Band gap, electron affinity and ionisation energy of sheets that contain silicon

Below, band gap, electron affinity and ionisation energy for 8 sheets that contain silicon. All of it was calculated in the unnamed code at the r2SCAN+D3(BJ) level.

| crystal | form | band gap (eV) | electron affinity (eV) | ionisation energy (eV) |
|---|---|---|---|---|
| Al2Si4O11 | 2 layers | 5.051 | 2.2 | 7.270 |
| SiS2 | 3 layers | 1.747 | 5.0 | 6.729 |
| SiBiTe3 | single layer | 1.741 | 3.8 | 5.505 |
| SiTe2 | single layer | 1.706 | 3.6 | 5.339 |
| ScSiSe3 | 2 layers | 1.562 | 4.9 | 6.436 |
| YSiTe3 | 3 layers | 1.189 | 4.7 | 5.910 |
| SiSbTe3 | 4 layers | 0.830 | 4.0 | 4.781 |
| SiS | single layer | 0.497 | 4.7 | 5.160 |

Al2Si4O11 has the largest band gap in the table, 5.051 eV, while SiS has the smallest, 0.497 eV. On the whole, the crystals with a larger band gap are also the ones with a higher ionisation energy. Take SiBiTe3 and ScSiSe3: the band gap is larger for SiBiTe3 (1.741 eV against 1.562 eV), but the ionisation energy is lower (5.505 eV against 6.436 eV).